We report the degree of spin polarisation near the Fermi level and maximum atomic spin moment of 17 crystals of three elements, calculated at the SCAN level with VASP 6.6.1. All structures had been optimised with PBEsol before the present calculations.

```
crystal,structure,degree of spin polarisation (%),max. spin moment of an atom (μB)
CeRu2Si2,I4/mmm,37.9,0.72
Pr2AuO4,I4/mmm,68.1,1.85
Fe2CoRu,P4/mmm,17.7,3.08
MnNi5Pt2,Cmmm,46.0,3.73
VCrBi2,P-3m1,37.7,3.30
La2NiO4,I4/mmm,67.1,1.03
MnAuP,P-62m,21.8,4.00
Fe2CoNi,P-6m2,73.4,2.67
CoPtMo6,Pm-3,15.3,1.78
Mn2CoNi5,Pmmm,25.0,3.54
TiAlO3,R-3,100.0,0.88
Co2CuAg,P2/m,49.6,1.93
Mn3CuO4,R-3m,99.8,4.46
LaFeO3,R-3c,34.0,3.64
Fe6CoPd,Amm2,31.6,2.94
FeCoNi,P3m1,72.7,2.75
CoCuRu,P3m1,2.8,1.89
```

Values of the maximum atomic spin moment range from 0.72 μB for CeRu2Si2 to 4.46 μB for Mn3CuO4. The maximum atomic spin moment and the degree of spin polarisation near the Fermi level do not appear to be related in any systematic way here. The 4 crystals that contain manganese have a mean maximum atomic spin moment of 3.93 μB, compared with 2.19 μB for the remainder.